Using optB86b-vdW in VASP, we calculated the band gaps of 9 crystals of space group Amm2 that contain oxygen, which the table below summarizes. Prior to these calculations, the structures were relaxed with r2SCAN. No calculation enters the mean atomic mass, which is fixed by the chemical formula.

| crystal | mean atomic mass (u) | band gap (eV) |
|---|---|---|
| HfTiPb2O6 | 74 | 2.762 |
| NbPb2BiO6 | 81 | 1.745 |
| ZrHf3O8 | 63 | 4.427 |
| KScTi2O6 | 28 | 2.473 |
| KScHf2O6 | 54 | 3.486 |
| Sr2HfTiO6 | 50 | 2.528 |
| Ba3ZrTi2O9 | 50 | 2.159 |
| HfPbO3 | 87 | 2.674 |
| Ba2HfTiO6 | 60 | 2.734 |

No systematic trend connects the mean atomic mass with the band gap in the table. Crystals that contain hafnium, 6 in number, have a mean band gap of 3.102 eV, whereas the others have one of 2.126 eV. ZrHf3O8 has the largest band gap in the table, and NbPb2BiO6 has the smallest band gap.